For 9 point defects in crystals that contain scandium I calculated maximum atomic spin moment and maximum gap near the Fermi level with PBE. The runs were done in Quantum ESPRESSO, and the results are in the table.

| crystal | crystal structure | defect | max. spin moment of an atom (μB) | max. gap near the Fermi level (eV) |
|---|---|---|---|---|
| Sc2FeBiO6 | R3 | Bi interstitial, cell of 41 atoms | 3.51 | 0.25 |
| ScAlIn2O6 | R3 | Cd-doped, cell of 40 atoms | 0.11 | 2.04 |
| Ba2ScTaO6 | Amm2 | P-doped, cell of 30 atoms | 0.39 | 1.19 |
| LaYScAlO6 | R3 | Ba-doped, cell of 40 atoms | 0.09 | 4.49 |
| ScHO2 | Pnma | Sc vacancy, cell of 31 atoms | 0.24 | 3.18 |
| ScZnInO4 | Imma | Mn-doped, cell of 28 atoms | 3.30 | 1.26 |
| ScGaO3 | R3c | 16.7% N | 0.60 | 1.89 |
| ScAl2Ga3N6 | P31m | 11.1% Pb | 0.14 | 1.39 |
| Sc2GaInO6 | Cm | N-doped, cell of 30 atoms | 0.60 | 1.30 |

As maximum atomic spin moment goes up, maximum gap near the Fermi level mostly goes down: entries with a larger maximum atomic spin moment usually show a smaller maximum gap near the Fermi level. ScGaO3 with 16.7% N and P-doped Ba2ScTaO6 do not fit the tendency. The maximum atomic spin moment of ScGaO3 with 16.7% N is larger (0.60 μB against 0.39 μB), while its maximum gap near the Fermi level is larger (1.89 eV against 1.19 eV). For the 3 entries that contain aluminium, the average maximum gap near the Fermi level comes to 2.64 eV, and for the remainder to 1.51 eV.